### Calculation of work function, mean nearest-neighbour distance and density of states near the Fermi level for films with (110) faces

Listed below are the work function, mean nearest-neighbour distance and density of states near the Fermi level of 13 films with (110) faces. All values were calculated at the PBE level, with VASP used throughout.

<table>
<tr><th>crystal</th><th>crystal structure</th><th>film</th><th>work function (eV)</th><th>mean nearest-neighbour distance (Å)</th><th>DOS within 0.2 eV of the Fermi level (states/eV per atom)</th></tr>
<tr><td>HfTiCN(110)</td><td>P4/mmm</td><td>6.8 Å</td><td>3.094</td><td>2.1636</td><td>0.294</td></tr>
<tr><td>AgPb(110)</td><td>CsCl type</td><td>12.9 Å</td><td>3.907</td><td>3.1016</td><td>0.407</td></tr>
<tr><td>In3Sn2(110)</td><td>C2/m</td><td>9.2 Å</td><td>3.925</td><td>3.0877</td><td>0.411</td></tr>
<tr><td>WMoSi4(110)</td><td>C2/m</td><td>11.9 Å</td><td>4.996</td><td>2.5694</td><td>0.448</td></tr>
<tr><td>Zr2Ta5B7(110)</td><td>–</td><td>11 Å, Zr at the surface</td><td>3.427</td><td>2.2905</td><td>0.449</td></tr>
<tr><td>AlNiCu(110)</td><td>half-Heusler</td><td>3.9 Å</td><td>4.455</td><td>2.3807</td><td>0.452</td></tr>
<tr><td>AlNi(110)</td><td>–</td><td>12 Å, Al at the surface</td><td>4.777</td><td>2.4744</td><td>0.493</td></tr>
<tr><td>LiInCdNi(110)</td><td>F-43m</td><td>6.8 Å</td><td>3.992</td><td>2.7219</td><td>0.502</td></tr>
<tr><td>Li5Ga6Ru5Ge4(110)</td><td>–</td><td>11 Å, Ge at the surface</td><td>4.245</td><td>2.5856</td><td>0.549</td></tr>
<tr><td>MnNi2Si(110)</td><td>Heusler</td><td>4.0 Å</td><td>4.332</td><td>2.3960</td><td>0.614</td></tr>
<tr><td>CoGe(110)</td><td>C2/m</td><td>7.1 Å</td><td>4.662</td><td>2.3550</td><td>0.767</td></tr>
<tr><td>Al2CoNi(110)</td><td>P4/mmm</td><td>4.1 Å</td><td>4.751</td><td>2.4734</td><td>0.790</td></tr>
<tr><td>Ti3Co2Mo(110)</td><td>Fmm2</td><td>6.4 Å</td><td>4.178</td><td>2.4217</td><td>1.264</td></tr>
</table>

From the values obtained, no clear connection between the mean nearest-neighbour distance and the density of states near the Fermi level is found. Although MnNi2Si(110) and Ti3Co2Mo(110) have almost equal mean nearest-neighbour distances (2.3960 Å and 2.4217 Å), a clear difference in the density of states near the Fermi level is found, with 0.614 states/eV per atom against 1.264 states/eV per atom. Among the crystals listed, the mean nearest-neighbour distance is largest for AgPb(110), at 3.1016 Å, and smallest for HfTiCN(110), at 2.1636 Å.